We calculate the effective electron mass, formation energy, density and volume per atom of 17 crystals that contain sulfur with PBE+D3, using CP2K 2026.2, and collect the results in the table below.

```
crystal,structure,electron mass (mₑ),formation energy (eV/atom),density (g/cm³),volume per atom (Å³)
SO3,R-3c,0.57,-0.3088,4.1,8.016
NaAlS2,I4_1/amd,0.57,-1.2416,2.6,18.064
P4S3O3,C2,0.67,-0.7685,2.3,19.334
Na2Li2SeS3,P3m1,0.42,-0.9533,2.4,19.929
As4S3O3,C2,0.61,-0.5737,3.5,21.169
Zn5SnS6,P3m1,0.89,-0.7826,4.1,21.302
Zn3CdSeS3,Amm2,0.14,-0.8021,4.6,21.775
BaLiB3S6,Cc,1.71,-1.0266,2.5,21.999
GeSn3S8,P2/m,0.54,-0.3613,4.2,22.473
Zn6TeSe3S2,C2,0.11,-0.7384,5.0,22.594
Al2SeS,R3m,0.47,-0.8479,2.9,23.404
Sn3SeS5,P3m1,0.38,-0.4133,4.6,23.886
Zn6Te2Se3S,C2,0.10,-0.6491,5.2,24.178
Zn3Bi2S2Cl8,C2/m,0.74,-0.9684,4.4,24.429
ZnCd3SeS3,Amm2,0.11,-0.7298,4.8,24.820
ZnBi2S4,I-42d,0.37,-0.5023,5.6,26.063
BaSeS,Cc,0.30,-1.4511,4.4,31.317
```

The effective electron mass is largest for BaLiB3S6, at 1.71 mₑ, and smallest for Zn6Te2Se3S, at 0.10 mₑ. In general, a higher density goes with a smaller effective electron mass in this table.

Compare Zn3Bi2S2Cl8 and Na2Li2SeS3: the density is 4.4 g/cm³ for Zn3Bi2S2Cl8 and 2.4 g/cm³ for Na2Li2SeS3, while the effective electron mass is 0.74 mₑ and 0.42 mₑ. So Zn3Bi2S2Cl8 has the higher density but a larger effective electron mass. The mean effective electron mass is 0.25 mₑ for the 8 crystals that contain selenium and 0.74 mₑ for the rest.